This table collects our PBEsol results for the distance to the site's neighbours, density of states near the Fermi level and substitution energy of 10 niobium-doped crystals that contain carbon. We run all calculations in VASP.

```
crystal    crystal structure                      defect  mean distance to neighbours (Å)  DOS within 0.4 eV of the Fermi level (states/eV per atom)  substitution energy (eV)
MoSiC2                  P3m1  Nb-doped, cell of 32 atoms                             2.09                                                       0.37                    −0.567
TiTa2MoC2               P3m1  Nb-doped, cell of 24 atoms                             2.15                                                       0.47                     0.109
ZrAlWC                 P-6m2  Nb-doped, cell of 32 atoms                             2.18                                                       0.48                     0.202
HfTi2CN2                P3m1  Nb-doped, cell of 24 atoms                             2.21                                                       0.36                     0.968
WMo2C3                 P-6m2  Nb-doped, cell of 24 atoms                             2.22                                                       0.25                    −0.048
TiTaC2                P4/mmm  Nb-doped, cell of 32 atoms                             2.22                                                       0.30                     0.716
Hf2TiCN2               P-3m1  Nb-doped, cell of 24 atoms                             2.23                                                       0.34                     1.072
Zr2CN                   R-3m  Nb-doped, cell of 28 atoms                             2.27                                                       0.27                     1.057
Zr3HfC4                Pm-3m  Nb-doped, cell of 32 atoms                             2.29                                                       0.17                     0.632
Hf2CO                   R-3m  Nb-doped, cell of 28 atoms                             2.31                                                       0.28                     1.104
```

The distance to the site's neighbours is largest for Nb-doped Hf2CO, at 2.31 Å, and smallest for Nb-doped MoSiC2, at 2.09 Å. The distance to the site's neighbours tends to fall as the density of states near the Fermi level rises: where the density of states near the Fermi level is higher, the distance to the site's neighbours is mostly smaller. Nb-doped ZrAlWC and Nb-doped MoSiC2 go against this tendency: Nb-doped ZrAlWC has the higher density of states near the Fermi level (0.48 states/eV per atom against 0.37 states/eV per atom), yet its distance to the site's neighbours is larger, 2.18 Å against 2.09 Å. Among the crystals that contain molybdenum, 3 in all, the mean distance to the site's neighbours is 2.15 Å. For the rest it is 2.24 Å.

Each defect is neutral, and its energy counts atoms exchanged with the pure elements.